This table contains calculated values of the density of states at the Fermi level, density and volume per atom for 7 crystals of two elements. The calculations were made with PBE in CP2K 2026.2. Values of the mean atomic mass derive from the formula rather than from the calculations. Compared with measurement, volumes are usually slightly overestimated by PBE, and densities slightly underestimated.

| crystal | mean atomic mass (u) | DOS at the Fermi level (states/eV per atom) | density (g/cm³) | volume per atom (Å³) |
|---|---|---|---|---|
| TaW (Cmmm) | 182.4 | 0.765 | 17.916 | 16.9 |
| NbC (rock salt) | 52.5 | 0.376 | 7.754 | 11.2 |
| CdTe (NiAs type) | 120.0 | 0.241 | 6.745 | 29.5 |
| GeSn (wurtzite) | 95.7 | 0.025 | 5.270 | 30.1 |
| NiSi2 (fluorite) | 38.3 | 0.298 | 4.710 | 13.5 |
| CaGe2 (R-3m) | 61.8 | 0.126 | 4.198 | 24.4 |
| CaSi2 (R-3m) | 32.1 | 0.161 | 2.433 | 21.9 |

TaW has the highest density of the table, 17.916 g/cm³, and CaSi2 the lowest, 2.433 g/cm³. Crystals with a higher mean atomic mass tend to have a higher density as well. GeSn does not follow this tendency. Compared with NbC, it has the higher mean atomic mass (95.7 u against 52.5 u), but the lower density (5.270 g/cm³ against 7.754 g/cm³). For GeSn, heavier atoms are combined with a lower density than for NbC. The explanation lies in the volume per atom, which is 30.1 Å³ for GeSn and only 11.2 Å³ for NbC.